**Formation energy, maximum atomic spin moment and volume per atom computed for crystals of space group R-3 that contain oxygen**

This table contains calculated values of formation energy, maximum atomic spin moment and volume per atom for 9 crystals of space group R-3 that contain oxygen. The calculations used PBE+U and were carried out in VASP. Mean atomic masses are obtained from the formulas, not from the calculations.

\begin{tabular}{lrrrr}
\hline
crystal & formation energy (eV/atom) & max. spin moment of an atom (μB) & volume per atom (Å³) & mean atomic mass (u) \\
\hline
CoNiO3 & -1.17 & 1.7 & 9.45 & 33.1 \\
MnNiO3 & -1.63 & 3.0 & 9.85 & 32.3 \\
CdCoC2O6 & -1.72 & 2.8 & 10.79 & 29.1 \\
BaFe2As2O8 & -1.93 & 3.8 & 13.96 & 40.5 \\
RbCrSbO4 & -1.98 & 2.9 & 17.75 & 46.2 \\
BaCo2As2O8 & -1.98 & 2.7 & 13.70 & 41.0 \\
NaVAsO4 & -2.03 & 2.6 & 14.66 & 30.4 \\
NbMn6O12 & -2.09 & 4.0 & 10.81 & 32.3 \\
BaEu2WO6 & -2.91 & 6.7 & 16.59 & 72.1 \\
\hline
\end{tabular}

Of all entries, RbCrSbO4 has the largest volume per atom, 17.75 Å³, and CoNiO3 the smallest, 9.45 Å³. On the whole, volume per atom decreases as formation energy increases. Entries with a higher formation energy mostly show a smaller volume per atom. The tendency does not hold for RbCrSbO4 compared with NbMn6O12. Although the formation energy of RbCrSbO4 is higher (-1.98 eV/atom against -2.09 eV/atom), its volume per atom, 17.75 Å³, is larger than the 10.81 Å³ of NbMn6O12. The 3 crystals that contain cobalt have a mean volume per atom of 11.31 Å³. The others have a mean of 13.94 Å³.